The table lists the formation energy and minimum direct gap of 19 crystals that contain zirconium, calculated with PBEsol in Quantum ESPRESSO 7.5. The mean atomic mass is derived from the composition and does not depend on the calculations.

| crystal | mean atomic mass (u) | formation energy (eV/atom) | minimum direct gap (eV) |
|---|---|---|---|
| Li2ZrO3 (C2/c) | 26 | -2.819 | 3.91 |
| ZrSiO4 (F-43m) | 31 | -3.049 | 5.01 |
| Zr2Si3C5 (R3m) | 33 | -0.064 | 1.14 |
| MgZr2O5 (Cmcm) | 36 | -3.307 | 4.45 |
| ZrGeO4 (Pmn2_1) | 38 | -2.554 | 1.98 |
| ZrO2 (C2/m) | 41 | -3.458 | 4.64 |
| BaCaZrTiO6 (P4mm) | 41 | -3.240 | 2.10 |
| ZrAl2PbO6 (I-42m) | 45 | -2.648 | 2.87 |
| ZrGe2SnO6 (P4/mmm) | 45 | -1.566 | 1.63 |
| Zr2SN2 (Immm) | 49 | -1.786 | 1.63 |
| ZrCu2WO6 (R-3) | 50 | -1.944 | 0.53 |
| Sr2ZrHfO6 (Pmm2) | 54 | -3.399 | 3.83 |
| Zr2GaAuO6 (Pmm2) | 55 | -2.189 | 0.61 |
| ZrHfO4 (P-4m2) | 56 | -3.546 | 4.36 |
| Zr2GePbO6 (P4/mmm) | 56 | -2.305 | 1.82 |
| ZrTi2Pb3O9 (Pmm2) | 64 | -2.444 | 2.29 |
| MgZrAlIr (F-43m) | 84 | -0.642 | 1.43 |
| ZrPb3O5 (I4/mcm) | 88 | -1.705 | 1.63 |
| Zr4NiPt3Ge4 (R3m) | 108 | -0.969 | 1.27 |

In general, the minimum direct gap is smaller where the formation energy is higher. ZrGe2SnO6 and Zr2GaAuO6 run against this tendency. The formation energy is -1.566 eV/atom for ZrGe2SnO6 and -2.189 eV/atom for Zr2GaAuO6, but the minimum direct gap of ZrGe2SnO6, 1.63 eV, is larger than that of Zr2GaAuO6, 0.61 eV.